## Calculated elastic constant C13, bulk modulus, maximum zone-centre phonon frequency without LO shift and elastic constant C33 of crystals of space group P-3m1

The table below holds the elastic constant C13, bulk modulus, maximum zone-centre phonon frequency without LO shift and elastic constant C33 of 16 crystals of space group P-3m1, obtained from rVV10 calculations performed in the unnamed code.

```
crystal	C13 (GPa)	bulk modulus (GPa)	max. phonon at Γ, no LO shift (cm⁻¹)	C33 (GPa)
MgGe2Br6	11	21	288.8	27.9
YI	11	27	196.0	45.3
SnPb2I6	13	18	136.9	23.9
HgGe2Br6	13	22	200.6	27.8
TaWTe4	14	39	221.9	50.3
ZrNb3S8	14	46	362.4	53.9
Zn2Al2Se5	17	41	439.9	61.1
Sc4GeTe7	17	33	236.4	49.5
ReTeSe	20	39	231.7	56.3
Co2CCl2	20	61	466.0	62.5
In2Ge2Te5	21	34	173.4	41.8
In2Ge2S5	23	40	300.7	41.0
In2GeBi2Te7	24	34	141.3	42.5
GeBi2Sb2Te7	25	36	154.2	46.8
NbPt3S8	27	47	328.4	36.5
Ga2Fe2O5	64	104	618.6	103.3
```

- A higher elastic constant C33 mostly goes with a higher bulk modulus.
- Compared with NbPt3S8, Sc4GeTe7 has a higher elastic constant C33, 49.5 GPa against 36.5 GPa, and nevertheless a lower bulk modulus, 33 GPa against 47 GPa.
- With 103.3 GPa, Ga2Fe2O5 shows the highest elastic constant C33. SnPb2I6 shows the lowest, with 23.9 GPa.